# Effective electron masses of crystals that contain oxygen

For 13 crystals that contain oxygen, the effective electron masses are given in the following table. The values were obtained from calculations with AM05 in VASP. The mean atomic mass in the table is not a result of the calculations. It follows directly from the formula.

\begin{tabular}{lrr}
\hline
crystal & electron mass (mₑ) & mean atomic mass (u) \\
\hline
Mg3CdO4 (Pm-3m) & 0.26 & 31 \\
YAlIn2O6 (R3) & 0.31 & 44 \\
BaNaTiBiO6 (F-43m) & 0.35 & 51 \\
SnO2 (P6\_222) & 0.36 & 50 \\
Ge2CO6 (C222) & 0.49 & 28 \\
AlInCu2O4 (P-3m1) & 0.54 & 42 \\
Na2VBiO6 (R3) & 0.57 & 40 \\
SiGeO4 (P2\_1) & 0.63 & 27 \\
Li4ZrPbO6 (C2) & 0.68 & 35 \\
SrTiBi2O6 (R32) & 0.89 & 65 \\
NaNb2AgO6 (R3) & 0.97 & 41 \\
SrLa2TiO6 (R32) & 1.04 & 51 \\
CO2 (P6\_222) & 1.19 & 15 \\
\hline
\end{tabular}

In this table, effective electron mass and mean atomic mass are not related in any clear way. Of all crystals in the table, CO2 has the largest effective electron mass, 1.19 mₑ, while Mg3CdO4 has the smallest effective electron mass, 0.26 mₑ.